For this screening we calculated the densities of states near the Fermi level of 9 crystals of two elements using PBEsol+SOC as implemented in Elk, and the results are collected in the table. The geometries used here come from an earlier relaxation with PBE. The column with the mean atomic mass needs no calculation, since it follows from the chemical formula.

| crystal | mean atomic mass (u) | DOS within 0.2 eV of the Fermi level (states/eV per atom) |
|---|---|---|
| WS3 (ReO3 type) | 70 | 0.66 |
| GaAs (NiAs type) | 72 | 0.45 |
| GaAs (rock salt) | 72 | 0.54 |
| NiMo (P4/mmm) | 77 | 1.09 |
| TiAg (P4/nmm) | 78 | 0.61 |
| WC (WC type) | 98 | 0.16 |
| YIn3 (Cu3Au type) | 108 | 0.46 |
| GaBi (zinc blende) | 139 | 0.14 |
| InBi (P4/nmm) | 162 | 0.19 |

At the top of the range, the density of states near the Fermi level of NiMo is highest, at 1.09 states/eV per atom. At the bottom sits GaBi, with 0.14 states/eV per atom. On the whole, the density of states near the Fermi level and the mean atomic mass run against each other: where the density of states near the Fermi level is higher, the mean atomic mass tends to be lower. An exception to this trend shows up with TiAg and GaAs (NiAs type). Although TiAg has the higher density of states near the Fermi level of the two (0.61 states/eV per atom against 0.45 states/eV per atom), its mean atomic mass is higher, at 78 u against 72 u.